**Data brief: density of states near the Fermi level and surface energy of films with (110) faces**

Using GPAW, PBEsol calculations were carried out for 12 films with (110) faces. The table holds their calculated density of states near the Fermi level and surface energy.

| crystal | crystal structure | film | DOS within 0.2 eV of the Fermi level (states/eV per atom) | surface energy (J/m²) |
|---|---|---|---|---|
| WMo6(110) | C2/m | 4.3 Å | 1.226 | 3.28 |
| Ni(110) | fcc | 3.7 Å | 1.847 | 2.69 |
| Co5Pd(110) | P4/mmm | 3.6 Å | 1.125 | 2.56 |
| FeCo3(110) | Pmmm | 8.0 Å | 1.074 | 2.53 |
| Ta2VC3(110) | I4/mmm | 6.5 Å | 0.525 | 1.73 |
| ScHfCu2(110) | P4/mmm | 9.0 Å | 1.100 | 1.63 |
| ZnGaNi2(110) | P4/mmm | 4.0 Å | 0.689 | 1.57 |
| Hf2TiC2O(110) | I4/mmm | 9.1 Å | 0.320 | 1.54 |
| Li2GaIr(110) | F-43m | 8.4 Å | 0.439 | 1.21 |
| AlGaAu(110) | P4mm | 6.5 Å | 0.370 | 0.86 |
| In(110) | bcc | 7.9 Å | 0.508 | 0.39 |
| CdSnS2(110) | P4/mmm | 5.6 Å | 0.170 | 0.27 |

Where the surface energy was higher, the density of states near the Fermi level was usually higher too. Hf2TiC2O(110) (surface energy 1.54 J/m², density of states near the Fermi level 0.320 states/eV per atom) and In(110) (surface energy 0.39 J/m², density of states near the Fermi level 0.508 states/eV per atom) did not fit: the crystal with the higher surface energy had the lower density of states near the Fermi level. The density of states near the Fermi level was highest for Ni(110), with 1.847 states/eV per atom, and lowest for CdSnS2(110), with 0.170 states/eV per atom.